## The band gap and net spin moment per atom of single layers that contain iodine from calculation

The table below gives the band gap and net spin moment per atom for 7 single layers that contain iodine, all of them calculated with LDA in GPAW 26.7.0. The structures used here had been relaxed with rev-vdW-DF2 in advance.

| crystal | band gap (eV) | net moment per atom (μB) |
|---|---|---|
| MnI2 | 0.752 | 1.667 |
| FeI2 | 0.000 | 1.331 |
| Fe2AsI | 0.000 | 1.211 |
| FeCuI4 | 0.000 | 0.761 |
| TiMnI6 | 0.278 | 0.625 |
| LiAgReI6 | 0.228 | 0.333 |
| Na2ReI6 | 0.643 | 0.333 |

Across this set, the band gap does not follow the net spin moment per atom in any clear way. I find a mean band gap of 0.000 eV for the 3 crystals that contain iron, and of 0.475 eV for the rest.